# Distance to the site's neighbours and change in volume per atom across a set of point defects in crystals that contain oxygen

Each row of the table is one of 17 point defects in crystals that contain oxygen, and the columns give the distance to the site's neighbours and change in volume per atom. These numbers were not measured but calculated, with PBEsol in Quantum ESPRESSO.

```
crystal   crystal structure                                                             defect  mean distance to neighbours (Å)  change in volume (%)
SrZrO3                 Pnma                                                            8.33% P                            2.520                 7.164
HfO2               P4_2/nmc  Nb-doped, −2% biaxial strain in the (001) plane, cell of 24 atoms                            2.000                -0.440
PbTiO3                 P4mm                                                             25% Sc                            2.042                 3.529
ZrO2               P4_2/nmc                                          F-doped, cell of 24 atoms                            2.163                 0.443
BaZrO3                 Cmmm                   16.7% N, +0.8% biaxial strain in the (110) plane                            2.162                 0.461
Nb2WMoO8               Pmmm                                                           12.5% As                            2.559                16.397
Ti2CO                  R-3m                                          N-doped, cell of 28 atoms                            2.072                -0.458
SrTiO3     cubic perovskite                                                              25% V                            1.905                -1.464
Mg4ZnO5                R-3m                                                            6.67% F                            2.271                 2.834
RbSO2F               P2_1/m                                                              25% H                            1.390                -4.542
Li3Ti4O8               C2/m                                                             25% Hf                            2.086                 4.717
Zn2CdO3                  R3                                          P-doped, cell of 24 atoms                            2.318                 4.658
KScO2                  R-3m                                                           14.3% Hf                            2.113                 0.545
Al3NO3                 R-3m                                         Ge-doped, cell of 28 atoms                            2.256                 7.505
Y3ScO6                 P3m1                                          F-doped, cell of 30 atoms                            2.319                 0.652
RuO2                 rutile                                                             25% Bi                            2.201                11.293
La2O3                 P-3m1                                                           5.56% Si                            2.940                 4.693
```

In this table, a larger distance to the site's neighbours mostly comes with a larger change in volume per atom. We should read this as a tendency, since not every pair of crystals follows it. F-doped ZrO2 does not follow this pattern. Its distance to the site's neighbours of 2.163 Å is larger than the 2.042 Å of PbTiO3 with 25% Sc, yet its change in volume per atom, 0.443 %, is smaller than that of PbTiO3 with 25% Sc (3.529 %).

Likewise, F-doped Y3ScO6 and Li3Ti4O8 with 25% Hf do not fit the tendency. The distance to the site's neighbours of F-doped Y3ScO6 (2.319 Å) is larger than that of Li3Ti4O8 with 25% Hf (2.086 Å), while the change in volume per atom of F-doped Y3ScO6 (0.652 %) is smaller than the change in volume per atom of Li3Ti4O8 with 25% Hf (4.717 %). BaZrO3 with 16.7% N and RuO2 with 25% Bi have nearly the same distance to the site's neighbours, 2.162 Å and 2.201 Å, but their change in volume per atom differs clearly: 0.461 % against 11.293 %.